# Calculated values of ionisation energy and minimum direct gap for films with (11-20) faces

The table below lists the ionisation energy and minimum direct gap of 14 films with (11-20) faces, as they were calculated with revPBE in GPAW. All structures used here had first been relaxed with PBEsol.

\begin{tabular}{lrrrr}
\hline
crystal & crystal structure & film & ionisation energy (eV) & minimum direct gap (eV) \\
\hline
Y2H2C(11-20) & P-3m1 & 3.6 Å & 2.4 & 1.0 \\
Ga2SbAs(11-20) & R3m & 10.4 Å & 4.5 & 0.6 \\
In3Sb2As(11-20) & P3m1 & 4.5 Å & 4.6 & 1.6 \\
Si2GeSn(11-20) & R3m & 6.1 Å, H-capped & 4.7 & 1.5 \\
CdSiP2(11-20) & R3m & 7.8 Å & 5.0 & 0.7 \\
AlGaSbP(11-20) & R3m & 4.1 Å & 5.3 & 1.8 \\
Al2GaP3(11-20) & P3m1 & 5.8 Å & 5.4 & 0.6 \\
ZnHgSe2(11-20) & P3m1 & 6.2 Å & 5.6 & 1.6 \\
ZnCdTeSe(11-20) & P3m1 & 4.3 Å & 5.6 & 2.8 \\
MgZnO2(11-20) & P3m1 & 6.5 Å & 5.7 & 2.3 \\
MgZn2CdS4(11-20) & P3m1 & 7.8 Å & 6.1 & 2.6 \\
CdZnS2(11-20) & P3m1 & 3.9 Å & 6.2 & 2.9 \\
MgZnHgS3(11-20) & P3m1 & 4.0 Å & 6.3 & 3.0 \\
CsRbSnF6(11-20) & P3m1 & 12.4 Å & 7.7 & 5.0 \\
\hline
\end{tabular}

Among the crystals of the table, CsRbSnF6(11-20) had the highest ionisation energy, at 7.7 eV, and Y2H2C(11-20) the lowest, at 2.4 eV. The ionisation energy and the minimum direct gap went largely together: a higher ionisation energy usually came with a larger minimum direct gap. This did not hold for Al2GaP3(11-20) and In3Sb2As(11-20). The ionisation energy of Al2GaP3(11-20) was higher (5.4 eV against 4.6 eV), while its minimum direct gap was smaller (0.6 eV against 1.6 eV). Crystals that contain sulfur, of which there were 3, had a mean ionisation energy of 6.2 eV, compared with 5.1 eV for all others.